**Calculated density, volume per atom, density of states near the Fermi level and formation energy for crystals that contain copper**

For 17 crystals that contain copper, the table reports the density, volume per atom, density of states near the Fermi level and formation energy, computed at the PBE level in VASP.

```
crystal	structure	density (g/cm³)	volume per atom (Å³)	DOS within 0.2 eV of the Fermi level (states/eV per atom)	formation energy (eV/atom)
Al5Cu	P4/mmm	3.5	15.538	0.37	-0.06
Al6NiCu	P-6m2	3.9	15.304	0.49	-0.11
Al2Cu	I4/mmm	4.4	14.701	0.34	-0.10
GaCuSi	half-Heusler	5.5	16.360	0.27	0.11
FeCu3Si4	R3	6.0	12.476	0.45	0.05
InCuO2	P3m1	6.1	14.416	0.45	-0.87
InCuO2	R3m	6.1	14.308	0.40	-0.89
YZnCu	Imm2	6.3	19.090	0.81	-0.33
Cu6PdRuN2	P4/mmm	8.7	11.729	0.49	0.37
InNiCu	P6_3/mmc	8.9	14.741	0.48	0.03
Ni7Cu	Fm-3m	9.0	10.997	1.42	0.01
GaCuAg5Sn	Pmm2	9.3	17.718	0.27	0.01
NiCu3Ru	I4mm	9.6	12.184	1.02	0.16
CoCu2Ag3	P4mm	9.6	14.750	0.74	0.16
CuRh2Sn	Heusler	10.7	15.025	0.40	-0.33
Zn2CuAu	Heusler	11.0	14.745	0.25	-0.15
Hf4CoCu	C2/m	12.7	18.269	0.77	-0.19
```

Hf4CoCu shows the highest density in the set, 12.7 g/cm³, while Al5Cu shows the lowest, 3.5 g/cm³. These data do not suggest a clear dependence of the density on the density of states near the Fermi level. The 3 crystals that contain aluminium have a mean density of 3.9 g/cm³, compared with 8.5 g/cm³ for the others.